For 15 crystals that contain lanthanum, the elastic constant C13 and mean nearest-neighbour distance below were computed with SevenNet-0 using SevenNet 0.13.0.

| crystal | C13 (GPa) | mean nearest-neighbour distance (Å) |
|---|---|---|
| La6ZnInC2 (P4/mmm) | 31.42 | 2.82 |
| Li3LaSbP (P3m1) | 31.71 | 2.72 |
| LaIn2SiGe (I4mm) | 42.92 | 2.82 |
| Sr3LaSi8 (R32) | 48.48 | 2.66 |
| La4InSi4Sn (P4/m) | 54.31 | 2.82 |
| La3Au4 (R-3) | 56.37 | 3.07 |
| LaY4P5 (R-3m) | 61.86 | 2.86 |
| La2AlBiO6 (P4/mmm) | 78.98 | 2.13 |
| La2PtSnO6 (R-3) | 80.89 | 2.17 |
| LaMnCoSi2 (I-4m2) | 85.28 | 2.50 |
| LaLu2BiO6 (P-3m1) | 89.55 | 2.23 |
| La2Co3AuSi4 (P-4m2) | 101.58 | 2.54 |
| KLaRu2O6 (P4/mmm) | 113.36 | 2.14 |
| LaGa2BiO6 (P-3m1) | 130.97 | 2.04 |
| LaLuRh6B4 (P6/mmm) | 162.48 | 2.36 |

In most pairs of crystals, the one with the higher elastic constant C13 has the smaller mean nearest-neighbour distance. The trend fails for La3Au4 against Li3LaSbP. With the higher elastic constant C13 (56.37 GPa against 31.71 GPa), La3Au4 has the larger mean nearest-neighbour distance (3.07 Å against 2.72 Å). La2Co3AuSi4 and La2AlBiO6 form one more exception, as La2Co3AuSi4 has the higher elastic constant C13 of the two (101.58 GPa and 78.98 GPa) but a larger mean nearest-neighbour distance (2.54 Å and 2.13 Å).